The table lists 7 films with (10-10) faces that contain tellurium with their work function and density of states near the Fermi level, calculated with PBE in GPAW. Each crystal structure had been relaxed with PBEsol beforehand.

| crystal | crystal structure | film | work function (eV) | DOS within 0.2 eV of the Fermi level (states/eV per atom) |
|---|---|---|---|---|
| CoTe(10-10) | NiAs type | 6.7 Å | 4.4 | 0.960 |
| CrTe(10-10) | – | 10 Å, Te at the surface | 4.5 | 0.574 |
| Cr3Te2Se(10-10) | – | 10 Å, Se at the surface | 4.5 | 0.595 |
| NiTe2(10-10) | CdI2 type | 16.6 Å | 4.7 | 0.529 |
| PdTe2(10-10) | CdI2 type | 14.0 Å | 4.7 | 0.382 |
| Pt2TeSe(10-10) | – | 7 Å, Se at the surface | 5.3 | 0.651 |
| Pt2TeS(10-10) | – | 7 Å, S at the surface | 5.6 | 0.648 |

Knowing the work function of a crystal in this table says little about its density of states near the Fermi level.